Single layers: electron affinity and ionisation energy

This section treats 9 single layers. The table gives their electron affinity and ionisation energy, each computed with SCAN in GPAW. All structures enter these calculations after a prior relaxation with r2SCAN.

\begin{tabular}{lrr}
\hline
crystal & electron affinity (eV) & ionisation energy (eV) \\
\hline
BiBrO & 4.87 & 7.576 \\
ZrSeS & 5.67 & 6.874 \\
W2MoS6 & 4.35 & 6.055 \\
GeSnSe4 & 5.64 & 6.097 \\
BiClO & 4.69 & 7.744 \\
TiSeS & 5.81 & 6.700 \\
HfTiSe2S2 & 5.44 & 5.878 \\
Sn3Se4S2 & 5.24 & 6.451 \\
BiIO & 4.80 & 6.586 \\
\hline
\end{tabular}

In this table the electron affinity and the ionisation energy show no clear relation. The ionisation energy spans a range from 5.878 eV for HfTiSe2S2 to 7.744 eV for BiClO. For the 3 crystals that contain oxygen, the ionisation energy averages 7.302 eV. The remaining crystals average 6.343 eV.